**Volume per atom and density for crystals of three elements**

I computed volume per atom and density for 10 crystals of three elements with r2SCAN, using VASP. The results are in the table. I took the mean atomic mass from the formula, not from the calculations.

| crystal | structure | volume per atom (Å³) | density (g/cm³) | mean atomic mass (u) |
|---|---|---|---|---|
| Al6AsN5 | Cm | 12.0 | 3.527 | 25.57 |
| CsTe2Se6 | R-3m | 35.7 | 4.450 | 95.77 |
| In2AsP | R3m | 27.1 | 5.142 | 83.88 |
| ZrTi7N4 | Amm2 | 12.8 | 5.206 | 40.19 |
| In2CdSe4 | I-4 | 29.4 | 5.309 | 93.99 |
| LaRu2Si2 | I4/mmm | 17.9 | 7.372 | 79.44 |
| HfNbO4 | P2_12_12 | 12.0 | 7.739 | 55.90 |
| Zn2PbN2 | P-3m1 | 13.9 | 8.766 | 73.19 |
| HgPbO3 | R32 | 14.6 | 10.334 | 91.16 |
| Au5Pd3Sn8 | P-3m1 | 21.7 | 10.759 | 140.86 |

Crystals that contain nitrogen (3 of them) show a mean volume per atom of 12.9 Å³. The others show 22.6 Å³. Crystals with a larger volume per atom mostly have a higher mean atomic mass too. Compare In2CdSe4 and Au5Pd3Sn8. The volume per atom of In2CdSe4 is larger (29.4 Å³ against 21.7 Å³), but its mean atomic mass, 93.99 u, is lower than that of Au5Pd3Sn8, 140.86 u.